### The Debye temperature, Young's modulus and elastic constant C33 of crystals that contain tantalum

Below are the Debye temperature, Young's modulus and elastic constant C33 of 9 crystals that contain tantalum. All values come from calculations with SevenNet-0 in SevenNet.

```
crystal           elastic Debye temperature (K)  Young's modulus (GPa)  C33 (GPa)
Ta3Nb2N5 (P-6m2)                            532                  396.6      765.4
HfTa2Nb2C5 (R3m)                            508                  349.9      428.2
Ta2VN3 (P-6m2)                              484                  322.9      691.8
YTaSi2O8 (I-4)                              564                  217.8      249.1
Ta6CN2 (P312)                               321                  217.8      388.5
TaWMoP3 (R3)                                342                  176.8      368.7
YTaO4 (I4_1md)                              420                  164.2      357.6
YTaSiGeO8 (I-4)                             455                  156.9      240.2
HfTiTaCo9 (P4mm)                            322                  141.7      214.4
```

The Young's modulus mostly follows the elastic constant C33: crystals with a higher elastic constant C33 generally show a higher Young's modulus. Compare TaWMoP3 with YTaSi2O8: the elastic constant C33 is higher for TaWMoP3 (368.7 GPa) than for YTaSi2O8 (249.1 GPa), while the Young's modulus of TaWMoP3 (176.8 GPa) is lower than that of YTaSi2O8 (217.8 GPa). This is an exception to the tendency. The highest elastic constant C33 belongs to Ta3Nb2N5, at 765.4 GPa. The lowest elastic constant C33 belongs to HfTiTaCo9, at 214.4 GPa. Among the crystals, 3 contain nitrogen. Their mean elastic constant C33 is 615.2 GPa, while the other crystals have a mean of 309.7 GPa.